### Table of band gap, density and volume per atom for crystals of space group C2

Here we collect calculated band gap, density and volume per atom for 15 crystals of space group C2. The calculations used rev-vdW-DF2 and were run in CP2K. Unlike the other columns, the mean atomic mass follows from the chemical formula and needs no calculation.

```
crystal	band gap (eV)	density (g/cm³)	mean atomic mass (u)	volume per atom (Å³)
Cs2AlGaS4	3.024	3.30	61.3	30.83
LiZnPTe2Se2	0.632	4.36	73.8	28.09
In2SeS2	0.000	5.14	74.5	24.10
VGaCu4Se8	0.000	5.30	71.9	22.53
ZnCdAs2S6	1.290	3.89	52.0	22.22
Li2Ga2SeS3	2.481	3.23	41.1	21.08
ZnCdP2S6	1.737	3.41	43.2	21.07
Ta3Si2Ge4	0.000	10.30	98.8	15.93
HfTiSi3Ge	0.000	6.70	63.9	15.84
TiSi2O6	4.255	2.63	22.2	14.02
Si2SnO6	3.212	3.63	30.1	13.77
Si2GeO6	4.489	3.26	25.0	12.74
Re2N3F3	0.000	7.79	58.9	12.57
Tc2N3F3	0.000	4.91	36.6	12.46
Os2N3F3	0.000	8.18	59.9	12.17
```

Compare Li2Ga2SeS3 and Si2GeO6. Their densities are almost equal, 3.23 g/cm³ and 3.26 g/cm³, while the band gap is 2.481 eV for Li2Ga2SeS3 and 4.489 eV for Si2GeO6. The density and the band gap tend to move in opposite directions here: a higher density usually comes with a smaller band gap. Si2SnO6 and Li2Ga2SeS3 go against this trend. Si2SnO6 has the higher density of the two (3.63 g/cm³ against 3.23 g/cm³), yet its band gap (3.212 eV) is larger than that of Li2Ga2SeS3 (2.481 eV). If we separate out the 3 crystals that contain oxygen, their mean band gap comes to 3.985 eV, against 0.764 eV for the rest.